This table covers 8 crystals that contain oxygen. It gives their effective electron mass, formation energy and mean nearest-neighbour distance, calculated with PBE. The program was CP2K 2026.2. The mean atomic mass is not a calculated result. It follows from the formula.

```
crystal            structure  electron mass (mₑ)  formation energy (eV/atom)  mean atomic mass (u)  mean nearest-neighbour distance (Å)
Ba3Zr2HfO9              Cmmm                 0.5                     -3.3431                  61.1                                2.282
LuYO3               P6_3/mmc                 0.4                     -3.5006                  62.4                                2.218
LiZr2AsO6             P4/mmm                 0.4                     -2.0787                  36.0                                2.211
La3YZr4O14              R-3m                 0.8                     -3.4767                  49.8                                2.160
LaCrO3      cubic perovskite                 0.5                     -2.7118                  47.8                                2.116
LuTaO4                  P2_1                 1.8                     -3.2124                  70.0                                2.028
SiGeS3O                   P1                 1.0                     -0.8405                  35.5                                1.929
Li2NbPO6                  R3                 1.7                     -2.2149                  23.4                                1.826
```

The mean nearest-neighbour distance is largest for Ba3Zr2HfO9, 2.282 Å, and smallest for Li2NbPO6, 1.826 Å. As a rule, the mean nearest-neighbour distance is smaller where the effective electron mass is larger. The rule is not strict. Not every pair fits. For Ba3Zr2HfO9 the effective electron mass is 0.5 mₑ and the mean nearest-neighbour distance is 2.282 Å. For LiZr2AsO6 they are 0.4 mₑ and 2.211 Å. The mean nearest-neighbour distance of Ba3Zr2HfO9 is larger, although its effective electron mass is larger.